## The calculated electron affinity, ionisation energy and minimum direct gap of a set of sheets that contain hydrogen

What follows is a set of 10 sheets that contain hydrogen, with the electron affinity, ionisation energy and minimum direct gap of each worked out by calculation with HSE06@PBE in GPAW. Before any of these values were calculated, the structures were relaxed using r2SCAN+D3(BJ).

```
crystal           form  electron affinity (eV)  ionisation energy (eV)  minimum direct gap (eV)
Mg2H2O3       2 layers                     0.8                     5.1                     4.31
CaH2O2        3 layers                     0.8                     6.2                     5.37
LiHO          2 layers                     0.9                     6.4                     5.56
AlHO2         2 layers                     0.9                     7.0                     6.03
ZnH2O2        4 layers                     1.1                     5.3                     4.31
MgCdH4O4  single layer                     1.3                     5.5                     4.27
ZnCdH4O4      2 layers                     1.6                     5.4                     3.97
SnH4N2F2      2 layers                     2.0                     6.8                     4.84
CdH2O2        3 layers                     2.1                     5.6                     3.56
SiH           4 layers                     2.7                     5.5                     2.92
```

The minimum direct gap spans the range from 2.92 eV for SiH to 6.03 eV for AlHO2. A larger minimum direct gap tends to go with a smaller electron affinity in this table. The comparison of LiHO with Mg2H2O3 goes against the trend. With 5.56 eV to 4.31 eV, LiHO has the larger minimum direct gap, but with 0.9 eV to 0.8 eV, its electron affinity is the larger of the two. A further exception comes from AlHO2 and CaH2O2. The minimum direct gap of AlHO2 is larger, 6.03 eV compared with 5.37 eV, but its electron affinity of 0.9 eV is larger than the 0.8 eV found for CaH2O2. Those 3 crystals that contain cadmium come out at 3.93 eV for the mean minimum direct gap, and the remaining crystals at 4.76 eV.